### Lattice parameter a and density of crystals of space group P4mm that contain oxygen

For 8 crystals of space group P4mm that contain oxygen we calculated the lattice parameter a and density with rev-vdW-DF2, running VASP 6.6.1, and the results are summarised below. The mean atomic mass follows from the formula alone and needs no calculation.

| crystal | a (Å) | density (g/cm³) | mean atomic mass (u) |
|---|---|---|---|
| CdCu2Pb3O6 | 3.94 | 8.389 | 79.8 |
| BiFeO3 | 3.73 | 7.774 | 62.6 |
| CdCu2SnO4 | 3.84 | 6.230 | 52.8 |
| ZnSn5O6 | 3.86 | 5.882 | 62.9 |
| ZnCdSn2O4 | 4.01 | 5.822 | 59.9 |
| CaCuSnO3 | 3.92 | 5.008 | 45.1 |
| MnGeO2 | 3.82 | 4.856 | 39.9 |
| CaZnSnO3 | 3.94 | 4.827 | 45.4 |

On the whole, the mean atomic mass is higher where the density is higher. One exception is BiFeO3, whose density of 7.774 g/cm³ is higher than the 5.882 g/cm³ of ZnSn5O6, whilst its mean atomic mass, 62.6 u, is lower than 62.9 u. With a volume per atom of 17.76 Å³ against 13.36 Å³ for BiFeO3, ZnSn5O6 ends up less dense even though its atoms are heavier. The 5 crystals that contain tin have a mean density of 5.554 g/cm³, against 7.006 g/cm³ for the rest. Of these crystals, CdCu2Pb3O6 has the highest density, at 8.389 g/cm³, whilst CaZnSnO3 has the lowest density, at 4.827 g/cm³.